## A look at films with (001) faces that contain nitrogen through their surface energy, work function, density of states near the Fermi level and mean nearest-neighbour distance

What follows is a table of 12 films with (001) faces that contain nitrogen. For each, the surface energy, work function, density of states near the Fermi level and mean nearest-neighbour distance come from calculations with PBE, carried out in VASP.

| crystal | crystal structure | film | surface energy (J/m²) | work function (eV) | DOS within 0.2 eV of the Fermi level (states/eV per atom) | mean nearest-neighbour distance (Å) |
|---|---|---|---|---|---|---|
| Fe2N(001) | Pbcn | 7.1 Å | 1.58 | 3.7 | 1.025 | 1.8732 |
| Ti2NbN3(001) | Immm | 4.6 Å | 2.54 | 3.3 | 0.642 | 2.0889 |
| TiNbN2(001) | I4_1/amd | 6.5 Å | 1.27 | 2.9 | 0.565 | 2.0865 |
| ZrTi2N3(001) | Immm | 4.6 Å | 2.86 | 3.5 | 0.541 | 2.1304 |
| Nb3CN2(001) | Immm | 9.5 Å | 1.75 | 3.4 | 0.479 | 2.1376 |
| ZrTi4N5(001) | I4/m | 6.5 Å | 1.20 | 2.8 | 0.463 | 2.0680 |
| HfTi2CN2(001) | Immm | 13.9 Å | 2.57 | 3.2 | 0.405 | 2.1341 |
| TiN(001) | rock salt | 6.4 Å | 1.23 | 2.9 | 0.402 | 2.0611 |
| Zr2HfCN2(001) | Immm | 9.8 Å | 2.28 | 2.5 | 0.400 | 2.2249 |
| Zr2TiN3(001) | I4/mmm | 20.3 Å | 1.09 | 2.2 | 0.367 | 2.1811 |
| Ta4N5(001) | I4/m | 8.6 Å | 1.48 | 3.1 | 0.350 | 2.0723 |
| Zr2HfN3(001) | I4/mmm | 13.8 Å | 1.47 | 2.2 | 0.332 | 2.2329 |

Of all the crystals in the table, Fe2N(001) has the highest density of states near the Fermi level, at 1.025 states/eV per atom, and Zr2HfN3(001) has the lowest, at 0.332 states/eV per atom. As a rule of thumb, the work function follows the density of states near the Fermi level here. A crystal whose density of states near the Fermi level is higher mostly has a work function that is larger. Compare ZrTi4N5(001) and Ta4N5(001): the density of states near the Fermi level is higher for ZrTi4N5(001) (0.463 states/eV per atom, against 0.350 states/eV per atom), while the work function is smaller (2.8 eV, against 3.1 eV). Although HfTi2CN2(001) and Zr2HfCN2(001) share almost the same density of states near the Fermi level, 0.405 states/eV per atom and 0.400 states/eV per atom, the work function of HfTi2CN2(001) is 3.2 eV and that of Zr2HfCN2(001) is 2.5 eV.